Heat capacity at 300 K, formation energy and linear thermal expansion coefficient at 300 K of crystals with the zinc-blende structure

The table below lists the heat capacity at 300 K, formation energy and linear thermal expansion coefficient at 300 K of 12 crystals with the zinc-blende structure, calculated with r2SCAN in VASP.

```
crystal	isobaric heat capacity at 300 K (J/(K·mol of atoms))	formation energy (eV/atom)	linear thermal expansion at 300 K (×10⁻⁶/K)
GeC	16.3	0.31	3.4
SiGe	21.4	0.02	4.4
SiC	13.3	-0.36	2.3
InP	22.6	-0.37	4.7
InAs	23.8	-0.39	5.4
GaAs	23.3	-0.46	6.3
CdTe	24.4	-0.56	5.9
GaN	17.5	-0.67	3.6
MgTe	23.5	-1.06	5.7
BN	8.0	-1.36	1.7
MgSe	23.0	-1.47	5.8
TiN	18.7	-1.67	3.6
```

The formation energy ranges from -1.67 eV/atom for TiN to 0.31 eV/atom for GeC. For the crystals listed, the linear thermal expansion coefficient at 300 K and the formation energy appear to be unrelated in any clear way. A similar linear thermal expansion coefficient at 300 K does not mean a similar formation energy here: CdTe and MgSe have linear thermal expansion coefficients at 300 K of 5.9 ×10⁻⁶/K and 5.8 ×10⁻⁶/K, but formation energies of -0.56 eV/atom and -1.47 eV/atom.